For this exercise we calculated the density of states near the Fermi level and work function of 13 films with (10-10) faces with LDA, using GPAW, and collected the results in the table. The structures used here were not relaxed with the same method: they had been relaxed with PBE beforehand.

```
crystal,crystal structure,film,DOS within 0.2 eV of the Fermi level (states/eV per atom),work function (eV)
Mo4PC3(10-10),–,"10 Å, P at the surface",0.537,5.28
Ta2N(10-10),CdI2 type,10.8 Å,0.607,4.22
ReMo(10-10),R-3m,6.4 Å,1.175,4.73
NbN(10-10),–,"8 Å, Nb at the surface",0.484,3.92
Al3Cu2(10-10),P-3m1,7.2 Å,0.411,4.63
TiNb3C2(10-10),–,"11 Å, Ti at the surface",0.828,3.20
TiAl(10-10),P-3m1,10.2 Å,1.025,4.22
InP(10-10),NiAs type,10.1 Å,0.498,5.50
Mo4AsC3(10-10),–,"10 Å, As at the surface",0.596,5.20
VMoAs2(10-10),P-3m1,11.4 Å,0.798,4.92
TaVC2(10-10),R-3m,5.3 Å,0.514,4.61
TaNb2N3(10-10),–,"8 Å, Ta at the surface",0.479,4.23
FeSe(10-10),wurtzite,13.5 Å,1.225,5.22
```

- Of the crystals in the table, FeSe(10-10) has the highest density of states near the Fermi level, 1.225 states/eV per atom, and Al3Cu2(10-10) has the lowest, 0.411 states/eV per atom.
- In this table the density of states near the Fermi level and the work function show no clear relation to each other.
- Although Ta2N(10-10) and Mo4AsC3(10-10) agree closely in density of states near the Fermi level (0.607 states/eV per atom and 0.596 states/eV per atom), the work function of Ta2N(10-10) is 4.22 eV and that of Mo4AsC3(10-10) is 5.20 eV.